Below are 13 point defects in crystals that contain gallium with their change in volume per atom and density of states near the Fermi level, each calculated with LDA using CP2K.

<table>
<tr><th>crystal</th><th>crystal structure</th><th>defect</th><th>change in volume (%)</th><th>DOS within 0.4 eV of the Fermi level (states/eV per atom)</th></tr>
<tr><td>GaBSb2</td><td>R3m</td><td>14.3% Sn</td><td>1.770</td><td>0.219</td></tr>
<tr><td>GaGe2BiTe5</td><td>P3m1</td><td>20% Br</td><td>1.330</td><td>0.301</td></tr>
<tr><td>GaInSbP</td><td>P3m1</td><td>Pb-doped, cell of 36 atoms</td><td>0.863</td><td>0.210</td></tr>
<tr><td>GaTe</td><td>P6_3/mmc</td><td>Zn-doped, cell of 32 atoms</td><td>-1.169</td><td>0.095</td></tr>
<tr><td>Ga3SbP2</td><td>P3m1</td><td>8.33% Zn</td><td>-0.940</td><td>0.088</td></tr>
<tr><td>Al2Ga4As3N3</td><td>P3m1</td><td>In-doped, cell of 36 atoms</td><td>1.310</td><td>0.097</td></tr>
<tr><td>GaIn2Te3</td><td>P-3m1</td><td>Sn-doped, cell of 24 atoms</td><td>2.032</td><td>0.433</td></tr>
<tr><td>GaInSbN</td><td>P3m1</td><td>11.1% Sn</td><td>1.775</td><td>0.225</td></tr>
<tr><td>Ga3Sb2P</td><td>P3m1</td><td>8.33% Ge</td><td>0.765</td><td>0.181</td></tr>
<tr><td>GaInSbAs</td><td>R3m</td><td>14.3% Zn, +1.5% biaxial strain in the (0001) plane</td><td>0.148</td><td>0.155</td></tr>
<tr><td>AlGa2Sb2P</td><td>P3m1</td><td>Se-doped, cell of 24 atoms</td><td>-0.729</td><td>0.173</td></tr>
<tr><td>GaGe2SbTe5</td><td>P3m1</td><td>25% In</td><td>1.501</td><td>0.305</td></tr>
<tr><td>Ga3Sb2As</td><td>P3m1</td><td>Mg-doped, cell of 24 atoms</td><td>0.897</td><td>0.142</td></tr>
</table>

The change in volume per atom is largest for Sn-doped GaIn2Te3 (2.032 %) and smallest for Zn-doped GaTe (-1.169 %). Crystals with a larger change in volume per atom mostly have a higher density of states near the Fermi level. Compare In-doped Al2Ga4As3N3 and Ga3Sb2P with 8.33% Ge: the change in volume per atom is 1.310 % against 0.765 %, the density of states near the Fermi level 0.097 states/eV per atom against 0.181 states/eV per atom, so In-doped Al2Ga4As3N3 combines a larger change in volume per atom with a density of states near the Fermi level that is lower.